# Computed densities of states near the Fermi level for crystals that contain silicon

Calculations with PBE, run in FLEUR MaX-R8.1, provide the densities of states near the Fermi level of the 13 crystals that contain silicon below. A separate method, PBEsol, supplies the relaxed crystal structures used here. Unlike the other columns, the mean atomic mass follows directly from the formula, not from the calculations.

\begin{tabular}{lrr}
\hline
crystal & DOS within 0.2 eV of the Fermi level (states/eV per atom) & mean atomic mass (u) \\
\hline
ZrSi2 (Cmcm) & 0.22 & 49.13 \\
CdAuSi (Fmmm) & 0.38 & 112.49 \\
ZrTiNi4Si4 (Cmmm) & 0.68 & 48.62 \\
TaVSi4 (Amm2) & 0.55 & 57.37 \\
Si3GeC2 (I-4m2) & 0.20 & 30.15 \\
CaSi2Ge2 (P-3m1) & 0.26 & 48.30 \\
Ni4SiGe (P-6m2) & 0.58 & 55.91 \\
Si3Pb (P-3m1) & 0.16 & 72.86 \\
CaAl2Si2 (P-3m1) & 0.14 & 30.04 \\
GaSiPbH (P3m1) & 0.14 & 76.50 \\
LaNi2Si3 (P6/mmm) & 0.47 & 56.76 \\
CuSiB (P6\_3/mmc) & 0.16 & 34.15 \\
ZrCoSi2 (Pmn2\_1) & 0.44 & 51.58 \\
\hline
\end{tabular}

Knowing the density of states near the Fermi level of a crystal here says little about its mean atomic mass.